Below are 19 crystals of three elements with their minimum optical phonon frequency, elastic constant C33, elastic constant C13 and maximum zone-centre phonon frequency without LO shift. Each value was calculated in UPET 0.3.1 with PET-MAD-S 1.6.

| crystal | min. optical phonon at Γ (cm⁻¹) | C33 (GPa) | C13 (GPa) | max. phonon at Γ, no LO shift (cm⁻¹) |
|---|---|---|---|---|
| Sc4AlN5 (R-3m) | 134.9 | 462 | 84.68 | 720.42 |
| YGaN2 (P3m1) | 123.6 | 179 | 106.21 | 663.65 |
| Al2In5N7 (R-3m) | 60.9 | 431 | 92.44 | 642.49 |
| TaNbN (P3m1) | 53.9 | 380 | 173.92 | 505.29 |
| MoSiAs (P4/nmm) | 146.8 | 310 | 81.68 | 484.65 |
| Hg2NF (R3m) | 20.2 | 65 | 36.56 | 440.00 |
| Ca2AuN (R3m) | 82.6 | 112 | 40.34 | 397.25 |
| BaHfS3 (P3m1) | 68.4 | 79 | 49.07 | 366.43 |
| Y3Si2F (P-4m2) | 86.7 | 94 | 62.18 | 337.16 |
| Cu2SeS (P3m1) | 48.4 | 131 | 72.69 | 317.41 |
| AlIn4Sb5 (R3m) | 27.4 | 85 | 25.28 | 308.14 |
| Y2AlAs3 (P-6m2) | 45.3 | 184 | 36.64 | 301.15 |
| LuAgS2 (R-3m) | 38.5 | 103 | 65.62 | 281.46 |
| TaNbSe8 (P422) | 75.0 | 112 | 6.14 | 233.11 |
| GaPd3Pb2 (R-3m) | −33.7 | 181 | 78.02 | 216.41 |
| NbPtRh2 (P4/mmm) | 114.0 | 389 | 175.84 | 209.18 |
| InCuTe2 (P3m1) | 31.5 | 91 | 25.14 | 194.92 |
| Cs2NaBr3 (P-3m1) | 39.0 | 26 | 13.17 | 156.59 |
| GeSn4Te5 (R-3m) | −48.6 | 58 | 30.44 | 142.97 |

In most cases, the elastic constant C33 is higher where the elastic constant C13 is higher. This is a tendency, not a rule. Compare BaHfS3 and TaNbSe8. BaHfS3 has the higher elastic constant C13, 49.07 GPa against 6.14 GPa. But its elastic constant C33 is lower, 79 GPa against 112 GPa. Likewise, LuAgS2 has a higher elastic constant C13 than Y2AlAs3, 65.62 GPa against 36.64 GPa, but a lower elastic constant C33, 103 GPa against 184 GPa. NbPtRh2 has the highest elastic constant C13 in the table, 175.84 GPa. TaNbSe8 has the lowest elastic constant C13, 6.14 GPa.

The table lists phonon frequencies. Imaginary frequencies are written as negative numbers. Where one appears, the structure is not stable in this form.